**Results for crystals that contain lithium: elastic constant C13, band gap and transverse speed of sound**

The table below lists the elastic constant C13, band gap and transverse speed of sound of 8 crystals that contain lithium, as calculated with WC in SIESTA 5.4.2. The mean atomic mass is not a calculated result. It follows directly from the chemical formula.

| crystal | structure | C13 (GPa) | band gap (eV) | transverse speed of sound (km/s) | mean atomic mass (u) |
|---|---|---|---|---|---|
| LiSbSe2 | R-3m | 28.67 | 0.55 | 2.38 | 72 |
| Li2Ag | P6/mmm | 20.85 | 0.00 | 2.04 | 41 |
| LiPd | WC type | 37.22 | 0.00 | 2.31 | 57 |
| Li2HfF6 | P-31m | 44.20 | 7.57 | 2.80 | 34 |
| Li2Pt | P6/mmm | 42.51 | 0.00 | 1.98 | 70 |
| Li2ZrF6 | P-31m | 42.81 | 6.73 | 3.27 | 24 |
| Li2NbF6 | P-31m | 44.17 | 0.00 | 3.03 | 25 |
| LiYS2 | R-3m | 25.44 | 1.72 | 3.23 | 40 |

The two properties tend to move in opposite directions: where the mean atomic mass is higher, the transverse speed of sound is usually lower. One exception is LiSbSe2 compared with Li2Ag. Although the mean atomic mass of LiSbSe2 is higher, at 72 u against 41 u, its transverse speed of sound of 2.38 km/s is higher than the 2.04 km/s of Li2Ag.